Table of minimum direct gaps for crystals with the rock-salt structure that contain fluorine

We look at 6 crystals with the rock-salt structure that contain fluorine. The table gives their minimum direct gaps. The values were calculated in FLEUR with PBE. Before these calculations, the structures had been relaxed with PBEsol. Unlike the other values, the mean atomic mass follows directly from the formula.

```json
[
  {"crystal": "LiF", "mean atomic mass (u)": 13.0, "minimum direct gap (eV)": 9.228},
  {"crystal": "NaF", "mean atomic mass (u)": 21.0, "minimum direct gap (eV)": 6.326},
  {"crystal": "KF", "mean atomic mass (u)": 29.0, "minimum direct gap (eV)": 6.287},
  {"crystal": "RbF", "mean atomic mass (u)": 52.2, "minimum direct gap (eV)": 5.894},
  {"crystal": "CsF", "mean atomic mass (u)": 76.0, "minimum direct gap (eV)": 5.754},
  {"crystal": "TlF", "mean atomic mass (u)": 111.7, "minimum direct gap (eV)": 1.949}
]
```

- LiF has the largest minimum direct gap in the table, 9.228 eV. The smallest minimum direct gap belongs to TlF, with 1.949 eV.
- Rank the crystals by minimum direct gap, then by mean atomic mass. The second ranking is the first one turned around.
- Consider LiF 9.228 eV, NaF 6.326 eV, KF 6.287 eV, RbF 5.894 eV, CsF 5.754 eV. Only one element is replaced, by the next one down the group. The minimum direct gap goes down every time.